### A table of lattice parameter c, mean nearest-neighbour distance and Poisson's ratio for crystals of space group C222

Here we look at 16 crystals of space group C222. Their lattice parameter c, mean nearest-neighbour distance and Poisson's ratio, given in the table, come from calculations with PBEsol carried out in VASP 6.6.1.

| crystal | c (Å) | mean nearest-neighbour distance (Å) | Poisson's ratio |
|---|---|---|---|
| W2MoSi6 | 6.5935 | 2.5561 | 0.22 |
| Ta2MoSi6 | 6.5258 | 2.5474 | 0.20 |
| Sc2TaNbO8 | 5.5508 | 1.9878 | 0.37 |
| Ti2TaGe6 | 6.7526 | 2.6460 | 0.19 |
| ZrGe2SnO8 | 5.4479 | 1.9284 | 0.35 |
| Al2Ga4P3N3 | 4.9646 | 2.0488 | 0.26 |
| AuPdSn8 | 6.4320 | 2.7962 | 0.34 |
| Ti2NbGe6 | 6.7569 | 2.6492 | 0.19 |
| NbW2Si6 | 6.5364 | 2.5447 | 0.20 |
| NbV2Si6 | 6.4013 | 2.4877 | 0.18 |
| Ti2VGe6 | 6.6806 | 2.6137 | 0.19 |
| NbMo2Si6 | 6.5275 | 2.5409 | 0.19 |
| WSi2O6 | 6.3061 | 1.6559 | 0.39 |
| Zr3TiO8 | 5.5772 | 2.0078 | 0.40 |
| Cr2WSi6 | 6.4061 | 2.4629 | 0.20 |
| Al4GaInAs6 | 5.7512 | 2.4715 | 0.27 |

The Poisson's ratio and the lattice parameter c tend to move in opposite directions: where the Poisson's ratio is higher, the lattice parameter c is usually smaller. One exception is W2MoSi6 compared with NbV2Si6. Its Poisson's ratio of 0.22 exceeds the 0.18 of NbV2Si6, while its lattice parameter c of 6.5935 Å is larger than the 6.4013 Å of NbV2Si6.